## Calculated maximum atomic spin moments of crystals of three elements

Calculations with PBEsol, carried out in Quantum ESPRESSO 7.5, provided the maximum atomic spin moments of the 14 crystals of three elements given in the table. Structural relaxation was carried out with PBE before the calculations reported here. The mean atomic mass depends only on the chemical formula and is therefore not a result of the calculations.

| crystal | structure | mean atomic mass (u) | max. spin moment of an atom (μB) |
|---|---|---|---|
| VNiSi | half-Heusler | 46 | 0.76 |
| CoNiB | Ima2 | 43 | 0.67 |
| CdCu5O6 | P3m1 | 44 | 0.39 |
| KFeTe2 | C2/c | 88 | 2.94 |
| NbCrO4 | I-4m2 | 35 | 2.36 |
| CoNiCu | I4mm | 60 | 1.76 |
| Al2FeCo3 | P-3m1 | 48 | 2.76 |
| Fe2Ni9Pt | P4/mmm | 70 | 2.91 |
| Co3Pt3Mo2 | P-4m2 | 119 | 0.88 |
| MgFeO3 | R-3 | 26 | 1.62 |
| NiCu2Pt | Pmm2 | 95 | 0.25 |
| NbFeO4 | I-4m2 | 35 | 3.75 |
| FeWB | Fmmm | 83 | 1.95 |
| Mn2CdTe3 | P-6m2 | 101 | 4.16 |

With 4.16 μB, Mn2CdTe3 has the largest maximum atomic spin moment of all crystals in the table, whereas the maximum atomic spin moment of NiCu2Pt is smallest, at 0.25 μB. The maximum atomic spin moment does not follow the mean atomic mass in any clear way for these crystals. The 3 crystals that contain copper have a mean maximum atomic spin moment of 0.80 μB, whereas the mean for the remaining crystals is 2.25 μB.